Using LDA in SIESTA 5.4.2, we calculated the layer spacing, energy above the bulk and band gap of 18 sheets that contain selenium, and the results are collected in the table below.

| crystal | form | layer spacing (Å) | energy above the bulk (J/m²) | band gap (eV) |
|---|---|---|---|---|
| Ga2In2SeS3 | 2 layers | 7.883 | 0.19 | 1.5 |
| WSeS | 2 layers | 6.259 | 0.28 | 1.3 |
| WMoSe4 | 2 layers | 6.412 | 0.30 | 1.2 |
| In2SeS | 3 layers | 8.112 | 0.20 | 1.0 |
| WSe2 | 4 layers | 6.346 | 0.35 | 0.9 |
| GaInTeSe | 2 layers | 8.293 | 0.19 | 0.8 |
| Ti2Tl2AsPSe10 | 2 layers | 5.623 | 0.26 | 0.7 |
| Pt2SnSe3S3 | 2 layers | 5.271 | 0.37 | 0.6 |
| As2Se3 | 3 layers | 9.019 | 0.32 | 0.3 |
| HfSe2 | 4 layers | 5.962 | 0.32 | 0.2 |
| ZrSeS2 | 2 layers | 9.070 | 0.22 | 0.2 |
| PtSe2 | 2 layers | 5.065 | 0.44 | 0.2 |
| GeSnSe2S2 | 2 layers | 5.721 | 0.25 | 0.2 |
| ScSbTe2Se | 3 layers | 9.763 | 0.70 | 0.0 |
| ScSbTeSe2 | 3 layers | 9.570 | 0.46 | 0.0 |
| ZrTiTe2Se2 | 2 layers | 6.242 | 0.35 | 0.0 |
| ReMo2SeS5 | 2 layers | 6.047 | 0.39 | 0.0 |
| TiSeS | 4 layers | 5.718 | 0.37 | 0.0 |

The band gap and the energy above the bulk pull in opposite directions for most of these crystals, a larger band gap generally coming with a lower energy above the bulk. The trend is not without exceptions. The band gap of WSe2 is larger than that of ZrSeS2, 0.9 eV compared with 0.2 eV, but the energy above the bulk of WSe2 is higher: 0.35 J/m² against 0.22 J/m². A mean energy above the bulk of 0.19 J/m² for the 3 crystals that contain indium compares with 0.36 J/m² for all the others.